Band gap, transverse speed of sound and volume per atom of crystals of space group P-3m1

We start with a table of 13 crystals of space group P-3m1. Its columns show the band gap, transverse speed of sound and volume per atom, each calculated with VASP at the PBEsol level.

```
crystal    band gap (eV)  transverse speed of sound (km/s)  volume per atom (Å³)
K3NaS2O8             5.5                             2.774                14.495
Hf2TaC3              0.0                             3.979                11.743
Cs2RbCl3             5.1                             1.646                32.441
CsMo2BiO8            3.5                             1.547                21.785
SrCa2N2              1.6                             2.920                18.157
CoAuSn2              0.0                             2.105                18.922
Al3Pt2               0.0                             2.886                15.870
MgZn2Au3             0.0                             1.563                15.980
CaBe2As2             0.6                             3.483                17.307
WMoN2                0.0                             4.407                 9.888
Cs3P2Cl9             2.0                             1.578                28.709
Si3C                 0.0                             4.806                14.478
Y3Ag2Ir              0.0                             2.040                21.503
```

- Broadly speaking, where the transverse speed of sound is higher, the volume per atom is smaller.
- Compared with MgZn2Au3, CoAuSn2 has the higher transverse speed of sound (2.105 km/s against 1.563 km/s), yet its volume per atom of 18.922 Å³ is larger than the 15.980 Å³ of MgZn2Au3.
- Comparing CaBe2As2 with K3NaS2O8 gives another counter-example. Of the two, CaBe2As2 has the higher transverse speed of sound, 3.483 km/s rather than 2.774 km/s, and yet the volume per atom of CaBe2As2, 17.307 Å³, is larger than the 14.495 Å³ found for K3NaS2O8.
- The transverse speed of sound ranges from 1.547 km/s for CsMo2BiO8 up to 4.806 km/s for Si3C.
- Among the crystals in the table, 3 contain caesium. Their mean transverse speed of sound is 1.590 km/s, whereas the mean for the others is 3.096 km/s.
- Although MgZn2Au3 and Cs3P2Cl9 are almost level in transverse speed of sound (1.563 km/s against 1.578 km/s), the volume per atom of MgZn2Au3 is 15.980 Å³ and that of Cs3P2Cl9 is 28.709 Å³.